Here you will find 16 films with (100) faces together with their mean nearest-neighbour distance, minimum direct gap and electron affinity. Every value comes from a PBE calculation run in GPAW 26.7.0.

| crystal | crystal structure | film | mean nearest-neighbour distance (Å) | minimum direct gap (eV) | electron affinity (eV) |
|---|---|---|---|---|---|
| HfSiSe(100) | P4/nmm | 7.1 Å | 2.6055 | 0.3 | 4.7 |
| Mg6SiGeSn(100) | Imm2 | 4.6 Å | 2.7207 | 0.5 | 3.3 |
| In2AsN(100) | Pmn2_1 | 5.8 Å | 2.2564 | 0.7 | 4.5 |
| LiBeAs(100) | P4/nmm | 5.6 Å | 2.3621 | 0.7 | 3.7 |
| Si2GeC(100) | Pmn2_1 | 6.9 Å | 1.9904 | 0.8 | 4.4 |
| CdBiS2Br(100) | C2/m | 13.2 Å | 2.6090 | 0.9 | 4.3 |
| GaInTeSe(100) | C2 | 12.7 Å | 2.6788 | 1.0 | 4.3 |
| AlGa2As3(100) | Imm2 | 10.2 Å | 2.4746 | 1.2 | 4.2 |
| PbSbBrO2(100) | I4mm | 5.9 Å | 2.3587 | 1.4 | 4.1 |
| CsNa2BO3(100) | Pmmn | 5.9 Å | 1.8459 | 1.8 | 1.1 |
| Al2GaP3(100) | I-4m2 | 7.7 Å | 2.3580 | 1.8 | 4.3 |
| Nb2O5(100) | C2/m | 12.9 Å | 1.8497 | 2.4 | 4.2 |
| ZrGeO4(100) | I-4m2 | 5.8 Å | 1.8803 | 2.6 | 3.9 |
| ZrHfO4(100) | Cmmm | 10.4 Å | 2.0347 | 2.7 | 4.4 |
| CdSO4(100) | Pmn2_1 | 6.6 Å | 1.6184 | 3.1 | 4.8 |
| YTaO4(100) | I-4m2 | 4.0 Å | 1.9683 | 4.7 | 2.6 |

The largest minimum direct gap in this set belongs to YTaO4(100) (4.7 eV). The smallest belongs to HfSiSe(100) (0.3 eV). Crystals with a larger minimum direct gap tend to have a smaller mean nearest-neighbour distance, though not in every case. One exception is AlGa2As3(100). Its minimum direct gap is larger than that of In2AsN(100) (1.2 eV against 0.7 eV), yet its mean nearest-neighbour distance is larger (2.4746 Å against 2.2564 Å). Averaged over the 7 crystals that contain oxygen, the minimum direct gap is 2.7 eV. For the remaining crystals it is 0.9 eV.